### Computed gap between filled and empty levels and substitution energy for titanium-doped crystals

The table lists the gap between filled and empty levels and substitution energy of 16 titanium-doped crystals, calculated with r2SCAN in the unnamed plane-wave code.

| crystal | crystal structure | defect | gap between filled and empty levels (eV) | substitution energy (eV) |
|---|---|---|---|---|
| YScInN3 | Imm2 | Ti-doped, cell of 54 atoms | 0.00 | −3.09 |
| Nb6AsP5 | C2 | Ti-doped, cell of 60 atoms | 0.00 | −0.19 |
| TaNbO5 | P1 | Ti-doped, cell of 42 atoms | 0.00 | 2.00 |
| Sc3Zn2InO8 | Cm | Ti-doped, cell of 28 atoms | 0.00 | 1.60 |
| BiVO4 | I4_1/amd | Ti-doped, cell of 36 atoms | 0.00 | 0.85 |
| ScAlN2 | P-3m1 | Ti-doped, cell of 48 atoms | 0.00 | 0.22 |
| Ba4Ta2O9 | P6_3/m | Ti-doped, cell of 30 atoms | 0.05 | 2.47 |
| Na3VO4 | I-42m | Ti-doped, cell of 32 atoms | 0.19 | 1.73 |
| GeTe | R3m | Ti-doped, cell of 32 atoms | 0.35 | −0.88 |
| GaInAg2Te4 | I-4 | Ti-doped, cell of 40 atoms | 0.50 | −0.33 |
| ZrSeF2 | P4/mmm | Ti-doped, cell of 32 atoms | 0.54 | 1.37 |
| InAg2BSe4 | I-4 | Ti-doped, cell of 32 atoms | 0.55 | −0.98 |
| Cu2ZnSnS4 | I-42m | Ti-doped, cell of 40 atoms | 0.69 | −2.66 |
| ScTaO4 | C2/c | Ti-doped, cell of 24 atoms | 0.74 | 2.36 |
| MgTe | wurtzite | Ti-doped, cell of 48 atoms | 1.50 | 1.33 |
| CaF2 | fluorite | Ti-doped, cell of 48 atoms | 2.06 | 3.23 |

No clear relation between the substitution energy and the gap between filled and empty levels appeared in this table. The defects were neutral, and their energies refer to atoms exchanged with the pure elements.